Table of density of states near the Fermi level and formation energy for crystals that contain aluminium

Calculations with PBEsol in Quantum ESPRESSO 7.5 were carried out for 9 crystals that contain aluminium, and the resulting density of states near the Fermi level and formation energy are collected in the table. Unlike the other columns, the mean atomic mass is taken from the formula rather than from the calculations.

```json
[
  {"crystal": "AlMo2Si2N5", "structure": "R3m", "mean atomic mass (u)": 34.51, "DOS within 0.2 eV of the Fermi level (states/eV per atom)": 0.208, "formation energy (eV/atom)": -0.65},
  {"crystal": "Al3Co", "structure": "R-3m", "mean atomic mass (u)": 34.97, "DOS within 0.2 eV of the Fermi level (states/eV per atom)": 0.487, "formation energy (eV/atom)": -0.15},
  {"crystal": "NbAl2", "structure": "P6/mmm", "mean atomic mass (u)": 48.96, "DOS within 0.2 eV of the Fermi level (states/eV per atom)": 0.595, "formation energy (eV/atom)": -0.23},
  {"crystal": "AlRuBi2O6", "structure": "C2/m", "mean atomic mass (u)": 64.20, "DOS within 0.2 eV of the Fermi level (states/eV per atom)": 0.319, "formation energy (eV/atom)": -1.45},
  {"crystal": "Sc2TaVAl2As2", "structure": "Pm", "mean atomic mass (u)": 65.70, "DOS within 0.2 eV of the Fermi level (states/eV per atom)": 0.369, "formation energy (eV/atom)": -0.45},
  {"crystal": "AlRhRu", "structure": "P3m1", "mean atomic mass (u)": 76.99, "DOS within 0.2 eV of the Fermi level (states/eV per atom)": 0.680, "formation energy (eV/atom)": -0.31},
  {"crystal": "AlCdAuSe4", "structure": "R3m", "mean atomic mass (u)": 93.18, "DOS within 0.2 eV of the Fermi level (states/eV per atom)": 0.359, "formation energy (eV/atom)": -0.30},
  {"crystal": "AlCuIrRu", "structure": "P4mm", "mean atomic mass (u)": 95.95, "DOS within 0.2 eV of the Fermi level (states/eV per atom)": 0.862, "formation energy (eV/atom)": -0.17},
  {"crystal": "AlNiAgPt", "structure": "Pmmm", "mean atomic mass (u)": 97.16, "DOS within 0.2 eV of the Fermi level (states/eV per atom)": 0.276, "formation energy (eV/atom)": -0.40}
]
```

Of all entries, Al3Co has the highest formation energy, at -0.15 eV/atom, while AlRuBi2O6 has the lowest formation energy, at -1.45 eV/atom. Density of states near the Fermi level and formation energy follow each other loosely: the crystals with a higher density of states near the Fermi level are mostly those with a higher formation energy. A counterexample is given by AlRhRu and Al3Co. Although AlRhRu has the higher density of states near the Fermi level (0.680 states/eV per atom against 0.487 states/eV per atom), a lower formation energy is obtained for it (-0.31 eV/atom against -0.15 eV/atom).